Calculated formation energy and volume per atom for 9 crystals of space group P4/mbm (PET-OMAD-S, UPET 0.3.1). Unlike the other columns, the mean atomic mass follows from the formula alone.

| crystal | formation energy (eV/atom) | mean atomic mass (u) | volume per atom (Å³) |
|---|---|---|---|
| Li2Ge5 | -0.118 | 53.86 | 16.329 |
| Zr3Ga2 | -0.593 | 82.62 | 19.385 |
| ScB2C2 | -0.415 | 18.12 | 8.873 |
| Li2Sn5 | -0.238 | 86.78 | 22.868 |
| Mo3B2 | -0.425 | 61.89 | 11.191 |
| Na2HCl | -0.878 | 20.61 | 18.098 |
| V3B2 | -0.772 | 34.89 | 9.616 |
| Li2Pb5 | -0.124 | 149.98 | 26.695 |
| Ta3B2 | -0.725 | 112.89 | 12.386 |

Li2Pb5 has the largest volume per atom, at 26.695 Å³. ScB2C2 has the smallest, at 8.873 Å³. The mean atomic mass broadly follows the volume per atom: a larger volume per atom usually comes with a higher mean atomic mass. The trend fails for Na2HCl and Mo3B2. Although the volume per atom of Na2HCl is larger (18.098 Å³, against 11.191 Å³), its mean atomic mass is lower, at 20.61 u against 61.89 u.